# Crystals of three elements, calculated volume per atom, density and formation energy

The table lists the volume per atom, density and formation energy of 10 crystals of three elements, calculated with PBE+D3(BJ) in VASP.

```
crystal    structure  volume per atom (Å³)  density (g/cm³)  formation energy (eV/atom)
CdPbS2         P-6m2                31.250              5.1                      -0.359
Au2BrCl       I4_1md                26.247              8.1                      -0.182
Bi4Te3Se3         Cm                30.058              8.0                      -0.244
In8Se3S         P3m1                26.052              6.3                      -0.312
TaBiS4         P-6m2                21.291              6.7                      -0.475
Sb8Te5S7          Pm                27.118              5.6                      -0.229
Ga4TeSe3        P2/m                25.921              5.2                      -0.479
InBi3Te3         R3m                32.134              8.3                      -0.094
B7SbN8            Cm                11.374              2.8                      -0.911
NbSbI            R3m                26.383              7.2                      -0.126
```

The highest formation energy in the table belongs to InBi3Te3, at -0.094 eV/atom. The lowest formation energy belongs to B7SbN8, at -0.911 eV/atom. Crystals with a higher density tend to have a higher formation energy. The tendency does not hold for TaBiS4 and Sb8Te5S7. The density of TaBiS4 is higher, 6.7 g/cm³ against 5.6 g/cm³, but its formation energy, -0.475 eV/atom, is lower than that of Sb8Te5S7, -0.229 eV/atom.